# Computed band gaps across crystals that contain aluminium

What follows is a table of band gaps for 10 crystals that contain aluminium, computed with PBE in ABINIT. Structures came from an earlier relaxation with LDA. The column for mean atomic mass doesn't depend on the calculations at all, only on the formula.

| crystal | structure | band gap (eV) | mean atomic mass (u) |
|---|---|---|---|
| TaAlSiGeO8 | I-4m2 | 3.920 | 36.4 |
| LaAl2BiO6 | P4/mmm | 3.145 | 49.8 |
| Al5InN6 | R3 | 3.124 | 27.8 |
| GaAlN2 | Pmc2_1 | 2.990 | 31.2 |
| LuAl2BiO6 | P4/mmm | 2.600 | 53.4 |
| AlIr | CsCl type | 0.000 | 109.6 |
| AlRu3 | Fm-3m | 0.000 | 82.5 |
| TiAlWC | P-6m2 | 0.000 | 67.7 |
| AlMo | WC type | 0.000 | 61.5 |
| AlAg3 | Fm-3m | 0.000 | 87.6 |

Mean band gap: 3.222 eV for the 3 crystals that contain oxygen, 0.873 eV for all the others. By and large, the mean atomic mass is lower for crystals whose band gap is larger. Against the tendency, TaAlSiGeO8 and Al5InN6 stand the other way round in mean atomic mass: TaAlSiGeO8 has the larger band gap (3.920 eV vs. 3.124 eV), but a mean atomic mass of 36.4 u, which is higher than 27.8 u.